Using VASP 6.6.1, the maximum atomic spin moment and density of states near the Fermi level were calculated at the revPBE level for 10 crystals of four elements, and the values are summarised in the following table. Structural relaxation had been performed separately, using PBEsol, before the properties were calculated. The mean atomic mass is not a calculated quantity but follows directly from the chemical formula.

```
crystal             max. spin moment of an atom (μB)  mean atomic mass (u)  DOS within 0.2 eV of the Fermi level (states/eV per atom)
SrCoAsO2 (P4/mmm)                                1.4                 50.69                                                       1.01
Tl2NiSnTe4 (I-42m)                               0.5                137.07                                                       0.80
SrCoPO2 (P4/mmm)                                 1.0                 41.91                                                       0.78
SrCoNO2 (P4/mmm)                                 0.4                 38.51                                                       0.72
MnInNiPd (F-43m)                                 3.7                 83.72                                                       0.56
MnInNiAu (F-43m)                                 3.7                106.36                                                       0.56
ScAl2RuO6 (R3)                                   0.8                 29.60                                                       0.55
ScTiAl2O6 (R3)                                   0.9                 24.28                                                       0.47
Ta2Cr3CN4 (Amm2)                                 0.4                 58.59                                                       0.43
Li2FeCoO4 (P2/m)                                 3.9                 24.08                                                       0.26
```

For the crystals in the table, the density of states near the Fermi level and the maximum atomic spin moment appear to be unrelated. With densities of states near the Fermi level of 0.56 states/eV per atom and 0.55 states/eV per atom, MnInNiAu and ScAl2RuO6 are nearly matched, but the maximum atomic spin moment of MnInNiAu is 3.7 μB and that of ScAl2RuO6 is 0.8 μB. Crystals that contain nickel, of which there are 3, show a mean maximum atomic spin moment of 2.6 μB, against 1.3 μB for the rest of the table. In the series SrCoNO2 0.4 μB, SrCoPO2 1.0 μB, SrCoAsO2 1.4 μB, in which a single element is replaced by the next one down its group, the maximum atomic spin moment increases at each step.